This table holds 6 films with (111) faces. For each one it gives the minimum direct gap, ionisation energy and electron affinity, as calculated with HSE06@PBE in GPAW. Before these calculations, all structures had been relaxed with PBE.

| crystal | crystal structure | film | minimum direct gap (eV) | ionisation energy (eV) | electron affinity (eV) |
|---|---|---|---|---|---|
| SrF2(111) | fluorite | 16.9 Å | 8.435 | 9.49 | 1.1 |
| Cs2SnCl6(111) | Fm-3m | 18.6 Å | 4.035 | 7.88 | 3.8 |
| K2PdCl6(111) | Fm-3m | 11.5 Å | 2.551 | 7.87 | 5.3 |
| RbNaS(111) | – | 9 Å, Na at the surface | 2.707 | 4.87 | 2.3 |
| Li2O(111) | antifluorite | 5.3 Å | 4.242 | 5.22 | 1.0 |
| BaF2(111) | fluorite | 14.4 Å | 8.082 | 9.00 | 0.9 |

SrF2(111) has the largest minimum direct gap in the table, 8.435 eV. K2PdCl6(111) has the smallest, 2.551 eV. The electron affinity and the minimum direct gap tend to move in opposite ways. A larger electron affinity usually comes with a smaller minimum direct gap. Li2O(111) and SrF2(111) are a counterexample. With 1.1 eV against 1.0 eV, SrF2(111) has the larger electron affinity. But its minimum direct gap is larger: 8.435 eV, against 4.242 eV for Li2O(111).